For 6 crystals that contain oxygen, the Debye temperature, longitudinal speed of sound and Young's modulus were calculated with MACE-MPA-0 using MACE, and the results are collected in the table below.

```
crystal       structure  elastic Debye temperature (K)  longitudinal speed of sound (km/s)  Young's modulus (GPa)
K8TiPbO8             P1                            259                                4.13                     37
ZrHf3Te2S2O4         P1                            264                                4.36                     92
Zr3HfTe2S2O4         P1                            293                                4.82                     94
IrWO4            I4_1md                            393                                5.63                    201
BaSrZrRuO6           Cm                            430                                5.80                    154
AlGa4In3O12       P-3m1                            493                                6.48                    179
```

Sorting the table by Young's modulus shows the longitudinal speed of sound generally increasing as well, with some exceptions. Compare IrWO4 with BaSrZrRuO6: the former has the higher Young's modulus, at 201 GPa against 154 GPa, but its longitudinal speed of sound of 5.63 km/s is lower than the 5.80 km/s of BaSrZrRuO6. In terms of Young's modulus, the extremes are IrWO4 (201 GPa) and K8TiPbO8 (37 GPa).

It should be borne in mind that calculations of this kind leave open whether each crystal can be made, as some exist only on paper.